We calculate the density and c-axis Drude plasma energy of 15 crystals that contain gold with PBEsol, using the unnamed code, and collect the results in the table below.

| crystal | structure | density (g/cm³) | c-axis Drude plasma energy (eV) |
|---|---|---|---|
| AlGaAu | R-3m | 8.9 | 7.74 |
| CsAu2 | P6/mmm | 9.1 | 1.26 |
| CoAuSn4 | P4/mmm | 9.3 | 5.13 |
| AuSn2 | R-3m | 9.7 | 6.71 |
| GaAuPdSb | P3m1 | 10.6 | 5.54 |
| AuPdSn2 | P-3m1 | 10.7 | 6.20 |
| InAgAu2Sb | P3m1 | 11.2 | 5.65 |
| InAu2Sn | P3m1 | 11.2 | 7.95 |
| InCu2Au | P-3m1 | 11.6 | 6.89 |
| In2Au2Pd | P-3m1 | 12.1 | 7.60 |
| CuAuPd2 | P3m1 | 13.5 | 5.00 |
| CuAu2 | I4/mcm | 16.4 | 7.78 |
| AgAu3 | I4/mmm | 17.2 | 8.43 |
| TaAu | P4/nmm | 18.2 | 2.91 |
| AuIr | WC type | 20.8 | 6.22 |

Across the table, the c-axis Drude plasma energy does not follow the density in any clear way. AuIr has the highest density in the table (20.8 g/cm³), and AlGaAu has the lowest density (8.9 g/cm³). The 4 crystals that contain tin have a mean density of 10.2 g/cm³, and the others one of 13.6 g/cm³.